## Calculated mean nearest-neighbour distance and Fermi velocity of crystals of space group R-3m that contain aluminium

Calculations with LAK in VASP 6.6.1 gave the mean nearest-neighbour distance and Fermi velocity of 7 crystals of space group R-3m that contain aluminium. The table shows the results. The mean atomic mass is not a calculated result. It follows from the formula.

| crystal | mean nearest-neighbour distance (Å) | mean Fermi velocity (×10⁵ m/s) | mean atomic mass (u) |
|---|---|---|---|
| AlCu | 2.6210 | 8.78 | 45.26 |
| AlNiCu2 | 2.5591 | 4.21 | 53.19 |
| ZnAl | 2.7719 | 15.65 | 46.18 |
| AlCu2Pt | 2.6158 | 6.56 | 87.29 |
| HfAlC2 | 2.2297 | 4.68 | 57.37 |
| GaAlAs2 | 2.6598 | 6.99 | 61.64 |
| AlNi | 2.5139 | 6.08 | 42.84 |

The Fermi velocity is highest for ZnAl, at 15.65 ×10⁵ m/s. It is lowest for AlNiCu2, at 4.21 ×10⁵ m/s. Crystals with a larger mean nearest-neighbour distance mostly have a higher Fermi velocity as well. AlNiCu2 and HfAlC2 go against this trend. AlNiCu2 has the larger mean nearest-neighbour distance of the two, 2.5591 Å against 2.2297 Å. Yet its Fermi velocity is lower: 4.21 ×10⁵ m/s against 4.68 ×10⁵ m/s.